### Films that contain cobalt: maximum atomic spin moment and work function

This table summarizes calculated values of maximum atomic spin moment and work function for 8 films that contain cobalt. Each value comes from LDA, as implemented in SIESTA. Before these calculations, the crystal structures had been relaxed with PBEsol.

<table>
<tr><th>crystal</th><th>crystal structure</th><th>film</th><th>max. spin moment of an atom (μB)</th><th>work function (eV)</th></tr>
<tr><td>MnCoP(010)</td><td>Pnma</td><td>5.1 Å</td><td>3.21</td><td>4.6</td></tr>
<tr><td>CoNi(11-20)</td><td>R-3m</td><td>3.7 Å</td><td>1.88</td><td>4.6</td></tr>
<tr><td>FeCoSi2(100)</td><td>P2_1</td><td>4.4 Å</td><td>1.84</td><td>4.7</td></tr>
<tr><td>MnCoAs(100)</td><td>Pmm2</td><td>5.3 Å</td><td>3.66</td><td>4.3</td></tr>
<tr><td>CoAg(11-20)</td><td>WC type</td><td>5.3 Å</td><td>1.75</td><td>4.4</td></tr>
<tr><td>AlCo2Rh(110)</td><td>Pmmm</td><td>4.2 Å</td><td>1.50</td><td>4.9</td></tr>
<tr><td>Ba2CoAg2Se2O2(100)</td><td>I4/mmm</td><td>8.1 Å</td><td>2.19</td><td>3.8</td></tr>
<tr><td>CoNi3(0001)</td><td>P6_3/mmc</td><td>4.0 Å</td><td>1.72</td><td>5.3</td></tr>
</table>

The work function and the maximum atomic spin moment broadly move in opposite directions: where the work function is larger, the maximum atomic spin moment is usually smaller. An example of an exception is provided by MnCoP(010) and CoAg(11-20). The work function is larger for MnCoP(010) (4.6 eV) than for CoAg(11-20) (4.4 eV), but the maximum atomic spin moment is larger for MnCoP(010), at 3.21 μB against 1.75 μB. The largest maximum atomic spin moment in the table belongs to MnCoAs(100) (3.66 μB), and the smallest to AlCo2Rh(110) (1.50 μB).